For 12 crystals of space group R-3m, the table gives transverse speed of sound and elastic constant C11. The values come from PBEsol calculations run in VASP.

| crystal | transverse speed of sound (km/s) | C11 (GPa) |
|---|---|---|
| MgPbS2 | 2.50 | 106.91 |
| AgBiS2 | 1.67 | 117.16 |
| Sc2AlInN4 | 4.74 | 407.42 |
| CuRhO2 | 2.54 | 235.26 |
| RbICl2 | 1.17 | 19.25 |
| NaSbTe2 | 1.81 | 63.21 |
| Zn2Al3GaO8 | 4.42 | 346.78 |
| NaScSe2 | 2.67 | 99.84 |
| Sn2SeO3 | 2.69 | 129.75 |
| Hf2Ni3S2 | 2.43 | 227.25 |
| CsLaTe2 | 1.66 | 45.84 |
| PbCN2 | 1.76 | 78.55 |

As a rule, the entries with a higher elastic constant C11 are also those with a higher transverse speed of sound. Compare Hf2Ni3S2 with NaScSe2. Hf2Ni3S2 has the higher elastic constant C11, 227.25 GPa against 99.84 GPa, and still its transverse speed of sound of 2.43 km/s is lower than the 2.67 km/s of NaScSe2. The mean elastic constant C11 is 237.26 GPa among the 3 crystals that contain oxygen and 129.49 GPa among the others.